### Table of mean nearest-neighbour distance, band gap and electron affinity for films with (111) faces that contain chlorine

Using PBEsol in VASP, we calculate the mean nearest-neighbour distance, band gap and electron affinity for each of 7 films with (111) faces that contain chlorine. The table shows the values.

```
crystal        crystal structure                               film  mean nearest-neighbour distance (Å)  band gap (eV)  electron affinity (eV)
Cs2SnCl6(111)              Fm-3m                             17.9 Å                               2.7102          2.717                     4.1
Cs2HfCl6(111)              Fm-3m                             11.9 Å                               2.6939          4.206                     2.6
Si3Cl(111)                     –   9 Å, H-capped, Cl at the surface                               2.2078          0.810                     4.8
Cs2TiCl6(111)              Fm-3m                              5.9 Å                               2.5994          2.380                     4.3
Si4Cl(111)                     –  13 Å, H-capped, Cl at the surface                               2.2354          0.725                     4.9
Ca3Cl2F4(111)                  –             9 Å, Cl at the surface                               2.4198          5.607                     2.9
Ge4Cl(111)                     –  13 Å, H-capped, Cl at the surface                               2.3338          0.187                     5.6
```

Si3Cl(111) gives the smallest mean nearest-neighbour distance we find in this table, 2.2078 Å, while Cs2SnCl6(111) gives the largest mean nearest-neighbour distance, 2.7102 Å. We see electron affinity and mean nearest-neighbour distance move in opposite directions in most rows: a crystal with a larger electron affinity usually has a smaller mean nearest-neighbour distance. Ge4Cl(111) and Si3Cl(111) go against this tendency. The electron affinity of Ge4Cl(111) is larger (5.6 eV against 4.8 eV), yet its mean nearest-neighbour distance is larger (2.3338 Å against 2.2078 Å).